# Computed substitution energy and density of states near the Fermi level of hafnium-doped crystals

I ran PBE calculations in Quantum ESPRESSO 7.5 for 14 hafnium-doped crystals, and the table gives the substitution energy and density of states near the Fermi level that came out of them.

| crystal | crystal structure | defect | substitution energy (eV) | DOS within 0.4 eV of the Fermi level (states/eV per atom) |
|---|---|---|---|---|
| TaNbN2 | P-6 | Hf-doped, cell of 36 atoms | -0.7 | 0.107 |
| ZrSnTe | P4/nmm | Hf-doped, cell of 24 atoms | 0.5 | 0.278 |
| Ti3TaSi8 | C222 | Hf-doped, cell of 24 atoms | 0.4 | 0.281 |
| LiTiO2 | I4_1/amd | Hf-doped, cell of 32 atoms | -0.1 | 0.311 |
| Zr3TiN4 | R-3m | Hf-doped, cell of 32 atoms | 0.0 | 0.357 |
| NbMoCN | P3m1 | Hf-doped, cell of 36 atoms | 0.0 | 0.366 |
| TaNbC2 | P-3m1 | Hf-doped, cell of 32 atoms | -0.5 | 0.384 |
| ZrTi2N3 | P-3m1 | Hf-doped, cell of 24 atoms | 0.0 | 0.388 |
| TiNbN2 | Pmm2 | Hf-doped, cell of 32 atoms | -0.2 | 0.588 |
| ZrMo2 | cubic Laves | Hf-doped, cell of 24 atoms | -0.1 | 0.629 |
| TaNbRu2 | P4/mmm | Hf-doped, cell of 32 atoms | -0.6 | 0.847 |
| TiCuSb | P6_3/mmc | Hf-doped, cell of 36 atoms | 0.0 | 0.946 |
| Nb | bcc | Hf-doped, cell of 32 atoms | 0.2 | 1.395 |
| V | bcc | Hf-doped, cell of 32 atoms | 0.9 | 1.629 |

The substitution energy ranges from -0.7 eV for Hf-doped TaNbN2 to 0.9 eV for Hf-doped V. If I sort the crystals by substitution energy, the densities of states near the Fermi level show no clear pattern along the list. The mean substitution energy is -0.3 eV for the 6 crystals that contain niobium and 0.2 eV for all other crystals here. Each defect is neutral, and its energy is taken relative to the pure elements with which atoms are exchanged.